Defect formation energy and maximum shift of a host atom calculated for oxygen interstitials in crystals that contain selenium

The table below gives defect formation energy and maximum shift of a host atom for 13 oxygen interstitials in crystals that contain selenium. All values were obtained from MACE-MPA-0 calculations carried out in MACE.

```
crystal,crystal structure,defect,defect formation energy (eV),max. shift of a host atom (Å)
GaCu2BSe4,I-4,"O interstitial, cell of 33 atoms",-1.3,0.814
LuTlSe2,R-3m,"O interstitial, cell of 29 atoms",-1.5,1.174
Zn2TeSe,Cm,"O interstitial, −1.5% biaxial strain in the (11-20) plane, cell of 33 atoms",-0.3,0.595
PbSe,rock salt,"O interstitial, cell of 33 atoms",-0.6,0.546
In2CdSe4,P-42m,"O interstitial, cell of 29 atoms",-0.5,0.539
SnPb4Se3S2,R-3m,"O interstitial, cell of 31 atoms",-0.8,0.469
Be4Se3S,P-43m,"O interstitial, cell of 65 atoms",-0.8,0.644
SnSe,rock salt,"O interstitial, cell of 33 atoms",-1.2,0.357
ZnSe,I-4m2,"O interstitial, +1.2% biaxial strain in the (001) plane, cell of 33 atoms",0.0,0.748
GeSe2,I-42d,"O interstitial, cell of 25 atoms",-0.9,0.532
BaSc2Se4O12,P-1,"O interstitial, cell of 39 atoms",-0.1,0.612
Mg3SeS2,I-4m2,"O interstitial, cell of 31 atoms",-0.8,0.672
InCuSe2,P-4m2,"O interstitial, cell of 33 atoms",-0.3,0.577
```

The values of the defect formation energy span a range between the O interstitial in LuTlSe2, at -1.5 eV, and the O interstitial in ZnSe, at 0.0 eV. Sorting the crystals by maximum shift of a host atom does not bring any clear order into their defect formation energies.

Defect energies are for neutral defects, with atoms exchanged with the pure elements.